This table covers mean nearest-neighbour distance, density and density of states near the Fermi level for 7 crystals of space group P6_3/mmc. The numbers come from calculations. They were run in Quantum ESPRESSO with PBEsol. The atomic mass values are not results of the calculations. They follow from the composition in the formula.

```
crystal	mean nearest-neighbour distance (Å)	density (g/cm³)	mean atomic mass (u)	DOS within 0.2 eV of the Fermi level (states/eV per atom)
NaSb	2.9620	3.4	72	0.7
GaCN2	1.4843	4.2	27	0.2
GaSiN2	1.7725	4.6	31	0.4
Ti2GeC	2.2581	5.8	45	0.4
GaGeN2	1.8583	6.0	43	0.4
LaZnTl	2.9401	9.0	136	0.6
Au2Si	2.6837	14.0	141	0.3
```

Among these crystals, NaSb has the highest density of states near the Fermi level. GaCN2 has the lowest one. Compare the density of states near the Fermi level with the mean nearest-neighbour distance. Crystals with a higher density of states near the Fermi level mostly have a larger mean nearest-neighbour distance too. This is a tendency, not a rule.

An exception is GaSiN2 compared with Au2Si. Its density of states near the Fermi level is higher: 0.4 states/eV per atom versus 0.3 states/eV per atom. Its mean nearest-neighbour distance is smaller: 1.7725 Å versus 2.6837 Å. Averages help here. The 3 crystals that contain gallium reach a mean density of states near the Fermi level of 0.3 states/eV per atom. The rest give a mean of 0.5 states/eV per atom.